We calculated the electron affinity, ionisation energy and minimum direct gap of 11 single layers. The method was LDA, and the program was GPAW. The results are in the table. We did not relax the structures here. That had been done earlier with PBEsol.

| crystal | electron affinity (eV) | ionisation energy (eV) | minimum direct gap (eV) |
|---|---|---|---|
| NbRhS4 | 5.84 | 5.99 | 0.16 |
| RhSbS4 | 5.71 | 5.89 | 0.45 |
| TaRhS4 | 5.70 | 5.99 | 0.30 |
| SrBiSe2F | 4.76 | 5.43 | 0.67 |
| LiBiCl4 | 4.62 | 7.36 | 3.00 |
| MoS2 | 4.42 | 6.23 | 1.81 |
| AlBSb2 | 4.27 | 4.91 | 1.03 |
| MoSe2 | 4.00 | 5.57 | 1.55 |
| WSeS | 3.92 | 5.61 | 1.70 |
| PbO | 2.35 | 4.96 | 2.89 |
| AlBN2 | 1.58 | 5.69 | 4.10 |

Of all the crystals, NbRhS4 reached the largest electron affinity: 5.84 eV. AlBN2 had the smallest electron affinity: 1.58 eV. A larger electron affinity generally went with a smaller minimum direct gap. This was a tendency, not a strict rule. LiBiCl4 went against this. Its electron affinity was larger than that of MoSe2 (4.62 eV against 4.00 eV). Yet its minimum direct gap was larger: 3.00 eV against 1.55 eV.